**Formation energy and Fermi velocity for a set of crystals that contain nitrogen**

CP2K calculations with PBEsol gave the formation energy and Fermi velocity of the 12 crystals that contain nitrogen in the table.

```
crystal,formation energy (eV/atom),mean Fermi velocity (×10⁵ m/s)
WN (rock salt),-0.01,9.07
TaNbCN (R3m),-0.99,7.92
TiCrN2 (P4/mmm),-1.34,5.57
Ti2SiN (R3m),-1.39,5.33
TaMoN (R3m),-0.65,4.13
NbGaN2 (P3m1),-0.56,3.82
HfWCN (P3m1),-0.79,3.67
HfMoCN (P3m1),-0.76,3.62
TaNbN2 (P3m1),-0.95,3.36
NbAlN2 (P3m1),-1.00,3.09
TaWN2 (P3m1),-0.62,2.81
VMoN2 (P3m1),-0.68,2.38
```

- Of all entries, WN reaches the highest formation energy, -0.01 eV/atom, while Ti2SiN has the lowest formation energy, -1.39 eV/atom.
- A plot of formation energy against Fermi velocity for these crystals would show scatter rather than a trend.
- Averaged over the 3 crystals that contain tungsten, the formation energy is -0.47 eV/atom, against -0.92 eV/atom for the rest.